### Computed density of states near the Fermi level and surface energy for a set of films that contain cadmium

We compute the density of states near the Fermi level and surface energy of 7 films that contain cadmium with PBEsol, using FLEUR MaX-R8.1, and collect the results in the table below.

| crystal | crystal structure | film | DOS within 0.2 eV of the Fermi level (states/eV per atom) | surface energy (J/m²) |
|---|---|---|---|---|
| CaLaCd2(110) | Heusler | 8.1 Å | 1.006 | 0.8 |
| CdPt3(111) | Cu3Au type | 9.2 Å | 0.970 | 1.5 |
| ZrCd2(110) | I4/mmm | 11.0 Å | 0.787 | 1.3 |
| CaCd3(111) | Cu3Au type | 10.5 Å | 0.601 | 0.6 |
| Sr2CdPt2(100) | Immm | 9.1 Å | 0.451 | 0.9 |
| In2Cd(001) | C2/m | 22.8 Å | 0.439 | 0.4 |
| Cd2SeS(110) | P4/mmm | 8.3 Å | 0.133 | 0.3 |

The highest density of states near the Fermi level belongs to CaLaCd2(110) (1.006 states/eV per atom) and the lowest density of states near the Fermi level to Cd2SeS(110) (0.133 states/eV per atom). A higher surface energy mostly goes with a higher density of states near the Fermi level in this set. ZrCd2(110) and CaLaCd2(110) illustrate a departure: the surface energy is 1.3 J/m² for ZrCd2(110) and 0.8 J/m² for CaLaCd2(110), but the density of states near the Fermi level of ZrCd2(110) (0.787 states/eV per atom) is lower than that of CaLaCd2(110) (1.006 states/eV per atom).